## Crystals of three elements: minimum direct gaps

The following table holds calculated values. It gives the minimum direct gaps for 8 crystals of three elements. The calculations used HSE06 in VASP 6.6.1. The geometries come from an earlier relaxation with r2SCAN, a separate method. Unlike the other columns, the mean atomic mass does not come from the calculations. It is read off the formula.

```
crystal,minimum direct gap (eV),mean atomic mass (u)
KTcO4 (I4_1/a),4.771,33
Na3YF6 (Fm-3m),7.326,27
Cs2PtBr6 (Fm-3m),2.404,104
Sc5AlN6 (C2/m),1.731,28
HfP2S6 (Fdd2),3.380,48
ScAlN2 (P4/mmm),1.832,25
B2SeC (I-42d),1.588,28
Ga5InAs6 (P3m1),0.887,76
```

Sorting these crystals by minimum direct gap gives no clear pattern in the mean atomic mass. The minimum direct gap ranges from 0.887 eV for Ga5InAs6 to 7.326 eV for Na3YF6.